**Table of crystals that contain indium with effective electron mass, effective hole mass and mean nearest-neighbour distance**

The table below lists the effective electron mass, effective hole mass and mean nearest-neighbour distance of 13 crystals that contain indium, all calculated with r2SCAN+rVV10 in the unnamed code.

```
crystal             electron mass (mₑ)  hole mass (mₑ)  mean nearest-neighbour distance (Å)
In3As2P (Imm2)                   0.030            0.08                                2.579
InTe (P6_3/mmc)                  0.275            0.19                                2.812
GaIn3Te2Se2 (P3m1)               0.116            0.20                                2.683
GaInSe2 (P6_3mc)                 0.124            0.25                                2.555
In6TeSe3S2 (Cm)                  0.133            0.26                                2.612
AlGaIn4N6 (Cm)                   0.101            0.28                                2.028
Al3GaInP5 (R3m)                  0.352            0.36                                2.376
InS (C2/m)                       0.310            0.38                                2.547
GaInS2 (P6_3mc)                  0.196            0.39                                2.429
Sc6InN7 (C2/m)                   0.363            0.47                                2.227
Al2Ga3InN6 (P31m)                0.220            0.53                                1.926
AlGa3In2N6 (P3m1)                0.145            0.55                                1.955
AlGaIn2O6 (R3)                   0.262            1.68                                1.948
```

Looking down the columns, crystals with a larger effective hole mass usually show a smaller mean nearest-neighbour distance. GaInS2 and AlGaIn4N6 go against the trend. The effective hole mass is larger for GaInS2 (0.39 mₑ versus 0.28 mₑ), but the mean nearest-neighbour distance of GaInS2 (2.429 Å) is larger than that of AlGaIn4N6 (2.028 Å). GaIn3Te2Se2 and In3As2P are also an exception. The effective hole mass of GaIn3Te2Se2 (0.20 mₑ) is larger than that of In3As2P (0.08 mₑ), and still the mean nearest-neighbour distance of GaIn3Te2Se2 (2.683 Å) is larger than the 2.579 Å of In3As2P. The largest effective hole mass in the table belongs to AlGaIn2O6 (1.68 mₑ). The smallest belongs to In3As2P (0.08 mₑ).